Listed below are the formation energy and density of states near the Fermi level of 8 crystals of space group P-6m2, as calculated in VASP with PBEsol. The column for the mean atomic mass is derived from the formula of each crystal rather than from the calculations.

```
crystal	formation energy (eV/atom)	DOS within 0.2 eV of the Fermi level (states/eV per atom)	mean atomic mass (u)
Zr2PbO3	-2.227	0.55	72.94
Ti4AlBiC2	-0.664	0.44	56.43
ScTiInC	-0.654	0.62	54.91
Ca3VAs2C	-0.266	0.58	47.58
Cr4AlSnC2	-0.090	0.94	47.21
AlMoC2	0.196	0.23	36.74
Al3Co	-0.138	0.61	34.97
Na6SeC	0.151	0.22	28.62
```

Of the crystals in the table, AlMoC2 has the highest formation energy (0.196 eV/atom) and Zr2PbO3 the lowest (-2.227 eV/atom). On the whole, the mean atomic mass is lower where the formation energy is higher. Compared with Al3Co, Cr4AlSnC2 has the higher formation energy (-0.090 eV/atom against -0.138 eV/atom) and nevertheless the higher mean atomic mass (47.21 u against 34.97 u), contrary to the tendency.